**Boron-doped crystals that contain germanium, calculated distance to the site's neighbours and substitution energy**

For 15 boron-doped crystals that contain germanium, the distance to the site's neighbours and substitution energy were calculated with PBEsol using GPAW 26.7.0. The results are given below.

```
crystal   crystal structure                                                               defect  mean distance to neighbours (Å)  substitution energy (eV)
BeGeP2                I-42d                                            B-doped, cell of 32 atoms                           2.0021                       1.2
Si3GeC4                P3m1                                            B-doped, cell of 32 atoms                           1.9579                       1.9
Si4Ge3C               P-43m                                            B-doped, cell of 32 atoms                           2.0314                       0.0
Si7Ge                    Cm                                            B-doped, cell of 32 atoms                           2.0544                       0.6
Si3Ge5                  R3m                                            B-doped, cell of 32 atoms                           2.1501                       0.9
Si15Ge                 Amm2                                            B-doped, cell of 32 atoms                           2.0705                       0.8
SiGe3                P6_3mc  B-doped, −1.6% biaxial strain in the (0001) plane, cell of 32 atoms                           2.1196                       0.6
Si4GeC3               P-43m                                            B-doped, cell of 32 atoms                           1.9201                      -2.0
Si5Ge2                  R3m                                            B-doped, cell of 42 atoms                           2.0785                       0.7
Si2Ge                    Cm                                            B-doped, cell of 24 atoms                           2.1040                       0.9
SiGe7                  P3m1                                            B-doped, cell of 32 atoms                           2.1616                       0.9
Ge                  diamond                                            B-doped, cell of 32 atoms                           2.1291                       0.8
Si5Ge3C2                R3m                                            B-doped, cell of 30 atoms                           2.1180                      -1.4
Si5Ge3                   Cm                                            B-doped, cell of 32 atoms                           2.0532                       0.7
Ge3Sn                   R3m                                            B-doped, cell of 28 atoms                           2.2237                       0.8
```

- At 2.2237 Å, the distance to the site's neighbours of B-doped Ge3Sn is the largest in the set. That of B-doped Si4GeC3, 1.9201 Å, is the smallest.
- No consistent relation between the distance to the site's neighbours and the substitution energy is apparent here.
- For the 4 crystals that contain carbon, the mean distance to the site's neighbours is 2.0069 Å. For the remaining crystals it is 2.1043 Å.
- The distance to the site's neighbours of B-doped SiGe3 (2.1196 Å) is close to that of B-doped Si5Ge3C2 (2.1180 Å), whereas the substitution energy differs markedly, at 0.6 eV and -1.4 eV.

Neutral defects are assumed throughout. The reference for exchanged atoms is the pure elements.